# Basal-plane Drude plasma energy and net spin moment per atom computed for crystals that contain iridium

We collect here the basal-plane Drude plasma energy and net spin moment per atom of 12 crystals that contain iridium. Each value was computed with PBEsol using VASP.

```
crystal    structure  basal-plane Drude plasma energy (eV)  net moment per atom (μB)
AgIr          P4/mmm                                 8.105                       0.2
CoIr            R-3m                                 8.074                       0.0
Co2IrRu       P4/mmm                                 7.601                       0.4
Ag2PtIr       P4/mmm                                 7.446                       0.1
CoIr            P3m1                                 6.796                       0.8
CoIr           P-6m2                                 6.747                       0.8
CoIr           P-3m1                                 6.608                       0.8
AuIr         WC type                                 6.589                       0.2
Co2RhIr         P3m1                                 6.496                       0.8
NiIrRuGe        P4mm                                 5.330                       0.3
Al3CoNiIr       P4mm                                 4.866                       0.1
Al3CoNiIr       P3m1                                 4.828                       0.0
```

Across the table, the basal-plane Drude plasma energy is highest for AgIr and lowest for Al3CoNiIr (P3m1). The two values are 8.105 eV and 4.828 eV. The net spin moment per atom varies without a clear dependence on the basal-plane Drude plasma energy. The 3 crystals that contain nickel have a mean basal-plane Drude plasma energy of 5.008 eV. The remaining crystals average 7.162 eV. A similar basal-plane Drude plasma energy does not imply a similar net spin moment per atom. CoIr (P-3m1) and AuIr have basal-plane Drude plasma energies of 6.608 eV and 6.589 eV but net spin moments per atom of 0.8 μB and 0.2 μB.